Young's modulus and elastic constant C11 for a set of elemental crystals

For 6 elemental crystals, the Young's modulus and elastic constant C11 were calculated with PBE+SOC using SIESTA 5.4.2, and the results are collected in the following table.

```
crystal  Young's modulus (GPa)  C11 (GPa)
Cd                       16.45       70.9
Mg                       43.84       49.2
Sc                       58.77       67.8
Pd                      118.94      192.6
Cu                      145.01      182.2
Mn                      334.67      390.6
```

Where the elastic constant C11 is higher, the Young's modulus is mostly higher too. Compared with Mg, Cd has the higher elastic constant C11 (70.9 GPa against 49.2 GPa). Even so, its Young's modulus is lower: 16.45 GPa against 43.84 GPa. Among these crystals, the highest Young's modulus belongs to Mn (334.67 GPa) and the lowest Young's modulus to Cd (16.45 GPa).